**Computed minimum direct gap, electron affinity and ionisation energy for sheets that contain bismuth**

The table lists the minimum direct gap, electron affinity and ionisation energy of 6 sheets that contain bismuth, calculated with MS2 in GPAW 26.7.0. Crystal structures were taken from earlier PBE relaxations.

```
crystal,minimum direct gap (eV),electron affinity (eV),ionisation energy (eV)
LuBiI6,3.2,3.6,6.75
YBiI6,3.2,3.6,6.80
BiSb5Te9,1.0,4.5,5.17
GeBiSbSe4,1.1,4.8,5.67
GeBiSbS4,1.3,4.9,6.01
Bi2Se3,1.4,5.1,6.14
```

Across the table, a larger minimum direct gap and a higher ionisation energy generally occur together.